Band gap, density and volume per atom of crystals of space group C2/m that contain nitrogen

I ran PBE calculations in the unnamed plane-wave code for 8 crystals of space group C2/m that contain nitrogen and collected their band gap, density and volume per atom in the table below.

```
crystal   band gap (eV)  density (g/cm³)  volume per atom (Å³)
ZrTiN2              0.0              6.3                10.954
Sc7GaN8             0.2              4.6                11.292
Hf3TiN4             0.0             11.7                11.298
Nb4AlN5             0.0              7.5                10.396
Hf2Ta5N7            0.0             14.6                11.052
Hf2Mo5N7            0.0             10.2                10.876
Zr5Nb2N7            0.0              7.5                11.764
HfTi5N6             0.0              6.9                10.007
```

Of all entries, Zr5Nb2N7 shows the largest volume per atom (11.764 Å³), while HfTi5N6 shows the smallest volume per atom (10.007 Å³). Knowing the volume per atom of a crystal in this set tells me little about its band gap.

PBE usually gives volumes slightly larger than measured, and so densities slightly too low.